**Volume per atom, density of states near the Fermi level and density for crystals of three elements**

The table below lists the volume per atom, density of states near the Fermi level and density of 11 crystals of three elements, calculated with r2SCAN+SOC in the unnamed code. The mean atomic mass is not a result of the calculations but follows directly from the formula.

```
crystal   structure  mean atomic mass (u)  volume per atom (Å³)  DOS within 0.2 eV of the Fermi level (states/eV per atom)  density (g/cm³)
ZrNbN2        P-6m2                 53.04                 11.29                                                        0.4            7.798
Nb3MoN4        Pmm2                 53.84                 10.49                                                        0.2            8.522
NbMoN2     P6_3/mmc                 54.22                 10.42                                                        0.3            8.640
Ti3Cu2W      P4/mmm                 75.76                 14.90                                                        1.2            8.444
YScSb        P4/nmm                 85.21                 25.62                                                        0.8            5.522
In2Ni3Sb     P6/mmm                 87.91                 17.04                                                        0.7            8.567
HfTaC2         R-3m                 95.87                 11.70                                                        0.3           13.602
TaNbMo4        Cmmm                109.61                 16.34                                                        0.4           11.142
TiAl2W5       P-4m2                127.63                 15.43                                                        0.4           13.736
HfTa3Si2       Fmm2                129.58                 16.51                                                        0.5           13.033
TaW5Mo2      I4/mmm                161.51                 16.05                                                        0.4           16.709
```

Of all entries, YScSb has the largest volume per atom (25.62 Å³) and NbMoN2 the smallest (10.42 Å³). There is a tendency for the volume per atom to be larger where the density of states near the Fermi level is higher. This does not hold for Ti3Cu2W and TaNbMo4. The density of states near the Fermi level of Ti3Cu2W is higher (1.2 states/eV per atom against 0.4 states/eV per atom), while its volume per atom is smaller (14.90 Å³ against 16.34 Å³). A mean volume per atom of 10.73 Å³ holds for the 3 crystals that contain nitrogen, against 16.70 Å³ for all others.